The table lists the band gaps of 9 crystals of space group Fmm2, calculated with HSE06 in VASP. The geometries used here come from relaxations with r2SCAN. The mean atomic mass is fixed by the formula and is not an output of the calculations.

| crystal | band gap (eV) | mean atomic mass (u) |
|---|---|---|
| Tl4Se3S | 0.841 | 136 |
| Ga2In2Te3Se | 0.732 | 104 |
| K2HgSnTe2S2 | 0.641 | 90 |
| ZnCu2GeSe2S2 | 1.170 | 61 |
| Cs2PtH3F3 | 3.918 | 58 |
| Si3Sn | 0.625 | 51 |
| Si9GeSn2 | 0.711 | 47 |
| Al8SbAs4PN2 | 1.133 | 44 |
| Si3Ge | 0.683 | 39 |

The extremes of band gap are Cs2PtH3F3 with 3.918 eV and Si3Sn with 0.625 eV. The band gap does not follow the mean atomic mass in any evident way in these data.